Listed here are the work function and density of states near the Fermi level of 15 films that contain nickel, each value calculated with PBE in CP2K 2026.2. The structures used here were relaxed beforehand with PBEsol.

```
crystal          crystal structure                     film  work function (eV)  DOS within 0.2 eV of the Fermi level (states/eV per atom)
NiIrRuSi6(100)                Imm2                    5.8 Å               4.885                                                       0.30
Ti2Ni(111)                       –  10 Å, Ti at the surface               2.850                                                       1.70
NiRuGe4(11-20)                R-3m                    4.1 Å               4.567                                                       0.46
NiPtGe(100)                   Pmmn                    5.6 Å               4.903                                                       0.58
Al3NiRu2(100)                 Cmmm                    8.2 Å               4.900                                                       0.62
NiCu(110)                   P4/mmm                    5.2 Å               4.930                                                       1.69
Ni2BiAs(11-20)               P-6m2                    3.8 Å               4.090                                                       0.58
Co2NiSi6(10-10)              P-3m1                    6.5 Å               4.802                                                       0.49
Ni2PdSi3(001)                    –   8 Å, Pd at the surface               4.557                                                       0.41
Ni2Cu5(100)                   C2/m                    8.2 Å               4.646                                                       0.65
Ni3Ru(100)                    Pmmn                    8.2 Å               5.137                                                       1.71
NiSi(001)                        –  11 Å, Ni at the surface               4.399                                                       0.38
NiPtGe2(010)                P2_1/c                   14.8 Å               4.650                                                       0.39
NiSi2(100)                  I4/mcm                    5.5 Å               4.881                                                       0.29
Ni2Pd4Si3(010)                Amm2                    5.3 Å               4.581                                                       0.36
```

I see no clear relation between the density of states near the Fermi level and the work function in this table. With a density of states near the Fermi level of 1.70 states/eV per atom for Ti2Ni(111) and 1.69 states/eV per atom for NiCu(110), the two are close in density of states near the Fermi level. Their work function, however, is 2.850 eV and 4.930 eV. The work function of Ni3Ru(100), 5.137 eV, is the largest in the table, and that of Ti2Ni(111), 2.850 eV, is the smallest.